Calculations with PET-MAD-S 1.6, carried out in UPET, give the elastic constant C44, isotopically pure lattice thermal conductivity at 300 K and bulk modulus of the 6 crystals that contain gallium listed below.

```
crystal      structure  C44 (GPa)  lattice thermal conductivity at 300 K, single isotopes (W/(m K))  bulk modulus (GPa)
AlGaAg2O4        P-3m1      15.37                                                             26.35              156.48
LiGaSe2          I-42d      27.68                                                              9.79               37.56
Ga5Sb3P2           R3m      31.96                                                             17.78               57.55
ScGaN2            P3m1      58.87                                                             50.37              154.16
GaN        zinc blende     159.19                                                            317.98              189.37
Al4GaN5            I-4     185.98                                                            101.66              194.02
```

- The bulk modulus spans from 37.56 GPa for LiGaSe2 up to 194.02 GPa for Al4GaN5.
- On the whole, a higher isotopically pure lattice thermal conductivity at 300 K goes with a higher bulk modulus in this table.
- For ScGaN2 and AlGaAg2O4 the tendency does not hold. With 50.37 W/(m K), the isotopically pure lattice thermal conductivity at 300 K of ScGaN2 is higher than the 26.35 W/(m K) of AlGaAg2O4, yet its bulk modulus, 154.16 GPa, is lower than 156.48 GPa.
- The 3 crystals that contain nitrogen have a mean bulk modulus of 179.18 GPa, the others one of 83.86 GPa.